**Crystals of space group Cmc2_1 that contain nitrogen compared by mean nearest-neighbour distance, band gap and formation energy**

The table below lists the mean nearest-neighbour distance, band gap and formation energy of 8 crystals of space group Cmc2_1 that contain nitrogen, as calculated with PBEsol in VASP 6.6.1.

\begin{tabular}{lrrr}
\hline
crystal & mean nearest-neighbour distance (Å) & band gap (eV) & formation energy (eV/atom) \\
\hline
Ga3AsN2 & 2.048 & 1.294 & -0.363 \\
LiGe2N3 & 1.865 & 2.920 & -0.477 \\
Ta2NbN5 & 1.990 & 0.920 & -1.125 \\
ZrMo2N3 & 2.164 & 0.000 & -0.956 \\
AlGaInN3 & 1.936 & 1.388 & -0.687 \\
ScZr2HfN & 2.356 & 0.000 & -0.821 \\
ZrW2N3 & 2.175 & 0.000 & -0.813 \\
WMo2N3 & 2.156 & 0.000 & -0.564 \\
\hline
\end{tabular}

No crystal in the table exceeds ScZr2HfN in mean nearest-neighbour distance, which reaches 2.356 Å there, and none falls below LiGe2N3, at 1.865 Å. As a rule, though not always, the crystals whose mean nearest-neighbour distance is larger are those whose band gap is smaller. The tendency has exceptions. One is Ga3AsN2, which has a larger mean nearest-neighbour distance than Ta2NbN5 (2.048 Å against 1.990 Å) but a band gap of 1.294 eV, larger than the 0.920 eV of Ta2NbN5.